Table of defect formation energy, maximum shift of a host atom and maximum gap near the Fermi level for sulfur vacancies

For 8 sulfur vacancies, the table reports the defect formation energy, maximum shift of a host atom and maximum gap near the Fermi level as calculated with LDA in SIESTA 5.4.2.

| crystal | crystal structure | defect | defect formation energy (eV) | max. shift of a host atom (Å) | max. gap near the Fermi level (eV) |
|---|---|---|---|---|---|
| WS2 | P6_3/mmc | S vacancy, cell of 23 atoms | 3.7 | 0.1 | 0.3 |
| WSeS | Pm | S vacancy (site 1 of 4), cell of 23 atoms | 4.1 | 0.1 | 0.3 |
| Cd5Te2SeS2 | R3m | S vacancy (site 2 of 2), cell of 29 atoms | 3.4 | 0.9 | 0.4 |
| In4Se3S | P3m1 | S vacancy, cell of 31 atoms | 2.8 | 0.2 | 0.4 |
| In2SeS | – | S vacancy, sheet, cell of 35 atoms | 2.6 | 0.3 | 1.0 |
| Zn4SeS3 | P3m1 | S vacancy (site 1 of 3), cell of 31 atoms | 4.7 | 0.7 | 1.1 |
| MgCd2S3 | P3m1 | S vacancy (next to 1 Cd and 3 Mg), cell of 23 atoms | 3.9 | 0.8 | 1.7 |
| CdZnS2 | R3m | S vacancy (next to 1 Cd and 3 Zn), cell of 27 atoms | 3.8 | 1.1 | 1.9 |

The mean maximum gap near the Fermi level is 1.3 eV for the 3 crystals that contain cadmium and 0.6 eV for all other entries. A larger maximum shift of a host atom generally goes along with a larger maximum gap near the Fermi level in this table, although the trend is not strict. One exception involves the S vacancy in Cd5Te2SeS2 and the S vacancy in Zn4SeS3. The maximum shift of a host atom of the S vacancy in Cd5Te2SeS2 (0.9 Å) exceeds that of the S vacancy in Zn4SeS3 (0.7 Å), while its maximum gap near the Fermi level (0.4 eV) is smaller than that of the S vacancy in Zn4SeS3 (1.1 eV). The defects considered are neutral. Their energies take the pure elements as the reservoir for exchanged atoms.